Below are 10 crystals that contain aluminium with their minimum direct gap and elastic constant C33, as calculated using CP2K 2026.2 with LDA.

| crystal | minimum direct gap (eV) | C33 (GPa) |
|---|---|---|
| AlGa4As5 (I-4) | 0.76 | 115.78 |
| Al2GeSe (I-42d) | 1.31 | 97.70 |
| ScAlP2 (P3m1) | 1.67 | 107.62 |
| Al2GaP3 (I-4m2) | 1.71 | 135.58 |
| Al3As2P (I-4m2) | 1.79 | 118.94 |
| ZnAlGaSe4 (I-4) | 1.84 | 75.32 |
| Sc2AlN3 (I-4m2) | 2.29 | 216.29 |
| GaAlN2 (R-3m) | 2.70 | 617.39 |
| GaAlN2 (P-4m2) | 3.03 | 286.48 |
| AlNO4 (I-4) | 6.66 | 69.71 |

In this set, knowing the elastic constant C33 of a crystal says little about its minimum direct gap. The 4 crystals that contain nitrogen have a mean elastic constant C33 of 297.47 GPa. The others average 108.49 GPa.